Band gaps of crystals of space group Cc

The table below lists band gaps for 10 crystals of space group Cc, calculated with PBE+D3(BJ) in GPAW. The structures used were those relaxed previously with PBEsol, a separate method. The mean atomic mass in the table is not a result of the calculations. It follows directly from the chemical formula.

\begin{tabular}{lrr}
\hline
crystal & band gap (eV) & mean atomic mass (u) \\
\hline
Al2GaP3 & 1.638 & 36.1 \\
Hg2SeS & 0.000 & 128.1 \\
ZnP2O6 & 4.952 & 24.8 \\
Al2GaAs3 & 1.481 & 58.1 \\
Al2GaSb3 & 0.996 & 81.5 \\
AlGaInN3 & 1.773 & 42.3 \\
Ga2S3 & 1.884 & 47.1 \\
Cd4SiS6 & 1.542 & 60.9 \\
In2S3 & 1.648 & 65.2 \\
AlGaInAs2P & 1.005 & 65.4 \\
\hline
\end{tabular}

A larger band gap mostly goes together with a lower mean atomic mass in this table. Against the tendency, Ga2S3 shows a larger band gap than Al2GaP3 (1.884 eV against 1.638 eV) together with a higher mean atomic mass (47.1 u against 36.1 u).

It is known that PBE+D3(BJ) usually underestimates band gaps relative to measurement.